Computed values for crystals that contain gallium: band gaps

Calculations with RPBE in GPAW give the band gaps of the 19 crystals that contain gallium listed in the table below. Before these calculations were made, the structures were relaxed with PBE, a different method. The mean atomic mass needs no calculation of this kind, since the formula determines it.

| crystal | structure | mean atomic mass (u) | band gap (eV) |
|---|---|---|---|
| Hf8AlGa3 | P422 | 139 | 0.00 |
| GaInSb2 | P3m1 | 107 | 0.00 |
| Ga4Sb3As | P-43m | 90 | 0.00 |
| Ga3SbAs2 | P3m1 | 80 | 0.00 |
| Ga2Co3Ag3 | Pmmm | 80 | 0.00 |
| Ga3SbAsP | Imm2 | 73 | 0.20 |
| Lu3GaO6 | R3 | 69 | 3.74 |
| Ga5As2PN2 | R3m | 56 | 0.00 |
| V3Ga | Pm-3n | 56 | 0.00 |
| GaInN2 | R-3m | 53 | 0.49 |
| Ga5In3N8 | P3m1 | 50 | 0.27 |
| GaIn2BN4 | Pm | 46 | 0.48 |
| Al2Ga2AsP3 | Cm | 45 | 1.35 |
| YGa3N4 | Pm | 44 | 1.23 |
| YGa2InO6 | Cm | 44 | 2.09 |
| LuAlGa2O6 | R3 | 44 | 3.37 |
| AlGaIn2O6 | Cm | 42 | 1.66 |
| Al3Ga2InN6 | Cm | 35 | 2.02 |
| Li2Ga2SiGe3O12 | P1 | 30 | 3.20 |

Among the 5 crystals that contain oxygen, the mean band gap is 2.81 eV. The remaining crystals have a mean of 0.43 eV. As a broad tendency, the crystals with the larger band gap are those with the lower mean atomic mass, but the tendency admits exceptions. The tendency does not hold for Lu3GaO6 and YGa3N4. Here the crystal with the larger band gap, Lu3GaO6 (3.74 eV against 1.23 eV), has the higher mean atomic mass: 69 u against 44 u.